Calculated change in volume per atom, distance to the site's neighbours and maximum gap near the Fermi level of point defects in crystals that contain oxygen

The table collects the calculated change in volume per atom, distance to the site's neighbours and maximum gap near the Fermi level of 9 point defects in crystals that contain oxygen, obtained with PBEsol as implemented in the unnamed plane-wave code.

```json
[
  {"crystal": "In2Ge2O7", "crystal structure": "C2/m", "defect": "16.7% Si", "change in volume (%)": -1.9, "mean distance to neighbours (Å)": 1.644, "max. gap near the Fermi level (eV)": 2.2},
  {"crystal": "Ta2O5", "crystal structure": "Pmmn", "defect": "6.25% Cr", "change in volume (%)": -1.0, "mean distance to neighbours (Å)": 1.879, "max. gap near the Fermi level (eV)": 0.9},
  {"crystal": "Nb2O5", "crystal structure": "C2/c", "defect": "5% V", "change in volume (%)": -0.7, "mean distance to neighbours (Å)": 1.922, "max. gap near the Fermi level (eV)": 2.2},
  {"crystal": "Bi2O3", "crystal structure": "P31c", "defect": "Ge-doped, cell of 40 atoms", "change in volume (%)": -0.7, "mean distance to neighbours (Å)": 1.821, "max. gap near the Fermi level (eV)": 0.4},
  {"crystal": "Zr2HfTiO8", "crystal structure": "P2", "defect": "N-doped, cell of 48 atoms", "change in volume (%)": 0.4, "mean distance to neighbours (Å)": 2.074, "max. gap near the Fermi level (eV)": 2.0},
  {"crystal": "ZnO", "crystal structure": "P4_2/mnm", "defect": "F-doped, +3% biaxial strain in the (001) plane, cell of 32 atoms", "change in volume (%)": 1.1, "mean distance to neighbours (Å)": 2.202, "max. gap near the Fermi level (eV)": 0.5},
  {"crystal": "TiO2", "crystal structure": "I4_1/amd", "defect": "25% Pd", "change in volume (%)": 1.2, "mean distance to neighbours (Å)": 1.978, "max. gap near the Fermi level (eV)": 1.1},
  {"crystal": "SnO2", "crystal structure": "rutile", "defect": "6.25% As", "change in volume (%)": 6.7, "mean distance to neighbours (Å)": 2.482, "max. gap near the Fermi level (eV)": 0.4},
  {"crystal": "V2O5", "crystal structure": "Pmmn", "defect": "Se-doped, cell of 28 atoms", "change in volume (%)": 16.0, "mean distance to neighbours (Å)": 2.133, "max. gap near the Fermi level (eV)": 0.9}
]
```

Crystals with a larger change in volume per atom tend to have a larger distance to the site's neighbours as well. Counter to the trend, Ge-doped Bi2O3 shows a distance to the site's neighbours of 1.821 Å, which is smaller than the 1.879 Å found for Ta2O5 with 6.25% Cr, even though Ge-doped Bi2O3 has the larger change in volume per atom (-0.7 % against -1.0 %). The distance to the site's neighbours is largest for SnO2 with 6.25% As (2.482 Å) and smallest for In2Ge2O7 with 16.7% Si (1.644 Å).